**Results for crystals that contain oxygen: band gaps**

We calculate band gaps for 13 crystals that contain oxygen with SCAN, running VASP, and list the results below. Before these calculations, another method, PBE, relaxes the crystal structures. The column of mean atomic mass comes from the chemical formula alone.

| crystal | band gap (eV) | mean atomic mass (u) |
|---|---|---|
| LaNO4 (I4_1/amd) | 3.9 | 36.2 |
| Pb2Bi2O5 (P2_1/c) | 2.4 | 101.4 |
| Sr2ZrMnO6 (P4/mmm) | 0.0 | 41.7 |
| NbRu3O8 (Cmmm) | 0.0 | 43.7 |
| NbSiO4 (R-3m) | 0.0 | 30.8 |
| HfTiPb2O6 (P4/mmm) | 2.1 | 73.7 |
| Sr2TiO4 (I4/mmm) | 2.4 | 41.0 |
| TaVO5 (Pm) | 0.9 | 44.6 |
| Zr3HfO8 (I-42m) | 4.7 | 48.3 |
| WO2 (P4_2/mnm) | 0.0 | 71.9 |
| GeSnO4 (Cmmm) | 1.1 | 42.6 |
| ZrTiPb2O6 (I4mm) | 2.7 | 64.9 |
| SrTi2PbO6 (I-42m) | 2.3 | 48.7 |

We find no clear link between the band gap and the mean atomic mass for these crystals.